In a series of VASP calculations with PBE, the density and volume per atom were determined for 8 crystals of two elements, and the table summarizes the outcome. Unlike the other columns, the mean atomic mass was not calculated but derived from the formula of each crystal.

```
crystal,structure,density (g/cm³),volume per atom (Å³),mean atomic mass (u)
GaCd2,I4/mmm,7.30,22.3,98
Zn2F,P6/mmm,5.28,15.7,50
Bi2S3,P-42_1m,6.61,25.9,103
NiSi2,P4/mmm,4.58,13.9,38
Ge4P,I4/mmm,5.42,19.7,64
HS,Imm2,1.93,14.2,17
BePt,R-3m,13.79,12.3,102
Ta2Sn3,P4/mbm,10.91,21.9,144
```

The calculated density reaches its largest value for BePt, namely 13.79 g/cm³, and its smallest for HS, namely 1.93 g/cm³. As a rule, though not without exceptions, the crystals with a higher mean atomic mass are also those with a higher density. An exception to the trend appears when Bi2S3 is compared with GaCd2. The mean atomic mass of Bi2S3, 103 u, is higher than that of GaCd2, 98 u, and still its density is lower, 6.61 g/cm³ against 7.30 g/cm³. The lower density of Bi2S3 compared with GaCd2 comes despite its heavier atoms. It follows from the volume per atom, which is 25.9 Å³ for Bi2S3 and only 22.3 Å³ for GaCd2, and since density is mass over volume per atom, this is the whole explanation. The comparison of Bi2S3 with BePt shows that a similar mean atomic mass (103 u and 102 u) can go along with a distinctly different density (6.61 g/cm³ and 13.79 g/cm³).